Below are the minimum direct gap and density of 15 crystals that contain lanthanum. All values were calculated with PBEsol using VASP 6.6.1.

\begin{tabular}{lrr}
\hline
crystal & minimum direct gap (eV) & density (g/cm³) \\
\hline
La2MgHfO6 (R-3) & 4.544 & 7.47 \\
LaIn2PO6 (P-3m1) & 1.917 & 5.84 \\
BaLa2Cl8 (C2/m) & 4.063 & 4.04 \\
La2WO6 (I-42m) & 4.161 & 6.31 \\
LaY3O6 (P3m1) & 4.244 & 5.98 \\
LaTaO4 (C2/c) & 4.130 & 7.85 \\
La2ScTaO7 (Cmmm) & 2.684 & 6.65 \\
LaSc2BiO6 (I-42m) & 2.251 & 6.86 \\
La3ScO6 (P3m1) & 3.454 & 6.29 \\
RbLaPdO3 (Imm2) & 0.927 & 6.71 \\
NaLaS2 (I4\_1/amd) & 2.341 & 3.79 \\
LaIn2N3 (P-3m1) & 0.936 & 7.97 \\
LaYO3 (cubic perovskite) & 2.045 & 5.89 \\
NaLaGe2O6 (I-42m) & 1.390 & 6.28 \\
CsLaNb2O7 (P4/mmm) & 1.789 & 5.57 \\
\hline
\end{tabular}

LaIn2N3 comes out on top for density with 7.97 g/cm³, while NaLaS2 sits at the bottom with 3.79 g/cm³. Knowing the minimum direct gap of a crystal in this table tells us little about its density. The mean density is 6.47 g/cm³ among the 12 crystals that contain oxygen and 5.27 g/cm³ among those that don't.